For 13 films that contain selenium we calculated the electron affinity and band gap with TPSS, using VASP 6.6.1, and collected the results in the table below. The atomic positions and cell shapes were taken from a prior relaxation with PBEsol.

| crystal | crystal structure | film | electron affinity (eV) | band gap (eV) |
|---|---|---|---|---|
| ZnCd2SeS2(100) | I-4m2 | 6.1 Å | 3.8 | 1.757 |
| GeSe2(010) | Fdd2 | 15.7 Å | 4.4 | 1.520 |
| BeCdSeS(11-20) | R3m | 7.7 Å | 3.5 | 2.529 |
| BaSe(001) | rock salt | 13.1 Å | 2.3 | 1.910 |
| Hf3Se2O4(101) | – | 9 Å, Se at the surface | 4.5 | 1.404 |
| Pb3SeS2(10-10) | P-3m1 | 3.7 Å | 3.4 | 0.857 |
| BiSbTe2Se(010) | Cm | 8.5 Å | 4.2 | 0.491 |
| MgZn3SeS3(010) | Cm | 9.7 Å | 3.3 | 2.816 |
| Ge4SnTe4Se(11-20) | R3m | 8.4 Å | 4.0 | 0.600 |
| Ag2Se(100) | P2_12_12_1 | 4.5 Å | 4.1 | 1.391 |
| GeSnTeSe(110) | P4mm | 5.9 Å | 3.3 | 0.887 |
| Pb2SeS(11-20) | P3m1 | 8.4 Å | 3.5 | 0.889 |
| CdSe(110) | zinc blende | 12.9 Å | 4.3 | 1.367 |

Sorting by electron affinity does not put the crystals in any recognisable order of band gap. Of the crystals listed, Hf3Se2O4(101) has the largest electron affinity (4.5 eV) and BaSe(001) the smallest (2.3 eV).